**Calculated formation energy, density and volume per atom for crystals of three elements**

This report covers 13 crystals of three elements. Their formation energy, density and volume per atom were obtained from PBEsol calculations carried out with VASP. The mean atomic mass is not a calculated property here. It is taken straight from the composition given by the formula.

| crystal | formation energy (eV/atom) | mean atomic mass (u) | density (g/cm³) | volume per atom (Å³) |
|---|---|---|---|---|
| Cs2CrCl4 (I4/mmm) | -1.618 | 65.7 | 3.7 | 29.8 |
| CaCrS4 (I4_1/amd) | -0.813 | 36.7 | 2.6 | 23.7 |
| MnHg2S3 (I-4m2) | -0.286 | 92.0 | 6.5 | 23.4 |
| Al3InSe6 (Cm) | -0.689 | 67.0 | 4.8 | 23.3 |
| In5Ag4Sn3 (Cm) | -0.046 | 113.5 | 8.5 | 22.1 |
| NaAg7O4 (R-3m) | -0.234 | 70.2 | 6.6 | 17.5 |
| Ag5Pd4Sn3 (P3m1) | -0.238 | 110.1 | 10.8 | 17.0 |
| Ti3Ta2Al11 (P4mm) | -0.360 | 50.1 | 5.3 | 15.6 |
| PdRuMo2 (P4/mmm) | 0.235 | 99.8 | 11.1 | 15.0 |
| NiPtAs (P4/nmm) | -0.195 | 109.6 | 13.0 | 14.0 |
| HgGeN2 (P3m1) | 0.531 | 75.3 | 9.1 | 13.7 |
| TaW2N3 (P-6m2) | -0.630 | 98.4 | 15.9 | 10.3 |
| WMoN2 (Imm2) | -0.433 | 77.0 | 12.9 | 9.9 |

In the volume per atom column the two ends are Cs2CrCl4 and WMoN2: Cs2CrCl4 has the largest volume per atom with 29.8 Å³, and WMoN2 the smallest volume per atom with 9.9 Å³. Crystals with a higher density tend to have a smaller volume per atom, though this is not a strict rule.

The tendency does not hold for In5Ag4Sn3 and Ti3Ta2Al11. The density of In5Ag4Sn3 is higher, 8.5 g/cm³ compared with 5.3 g/cm³, but its volume per atom, 22.1 Å³, is larger than that of Ti3Ta2Al11, 15.6 Å³. Although In5Ag4Sn3 has the larger volume per atom, it is the denser of the two because its atoms are heavier on average: 113.5 u against 50.1 u for Ti3Ta2Al11. A further exception is PdRuMo2 compared with HgGeN2: PdRuMo2 has the higher density (11.1 g/cm³ against 9.1 g/cm³), yet its volume per atom is larger (15.0 Å³ against 13.7 Å³). The higher density of PdRuMo2 comes from the mass of its atoms. Their average is 99.8 u, against 75.3 u for HgGeN2, and that more than offsets the extra volume per atom. For the 3 crystals that contain nitrogen, the volume per atom averages 11.3 Å³, compared with 20.1 Å³ for all the others.